### Elastic constant C44 and minimum optical phonon frequency of crystals that contain phosphorus

The table gives calculated values of the elastic constant C44 and minimum optical phonon frequency for 11 crystals that contain phosphorus. The calculations were done in SevenNet with SevenNet-0.

```
crystal,C44 (GPa),min. optical phonon at Γ (cm⁻¹)
AlB3P2N2 (P3m1),57.04,115.6
Li2Zn2PN (R3m),40.90,104.9
CaMnFeP2 (I-4m2),49.80,158.3
In3TlP4 (P3m1),20.43,35.9
Y3ZnTlP4 (P-43m),3.53,46.4
Co4GeP (P-6m2),1.33,-158.1
GaAlP2 (R3m),26.13,90.9
Al2GaIn2P5 (R3m),25.88,42.5
NaAg4P2 (R-3m),13.33,46.2
SrLi2MgP2O8 (P-3),49.22,76.8
LaY4P5 (R-3m),53.01,60.8
```

There is a general tendency for the minimum optical phonon frequency and the elastic constant C44 to rise together, so a higher minimum optical phonon frequency usually comes with a higher elastic constant C44. An exception is Li2Zn2PN: its minimum optical phonon frequency is higher than that of LaY4P5 (104.9 cm⁻¹ against 60.8 cm⁻¹), yet its elastic constant C44 is lower (40.90 GPa against 53.01 GPa). Of the crystals in the table, AlB3P2N2 has the highest elastic constant C44, at 57.04 GPa, and Co4GeP has the lowest elastic constant C44, at 1.33 GPa.

Some of the phonon frequencies in the table are listed as negative numbers. These represent imaginary frequencies, and they show that the structure is not stable in the form given here.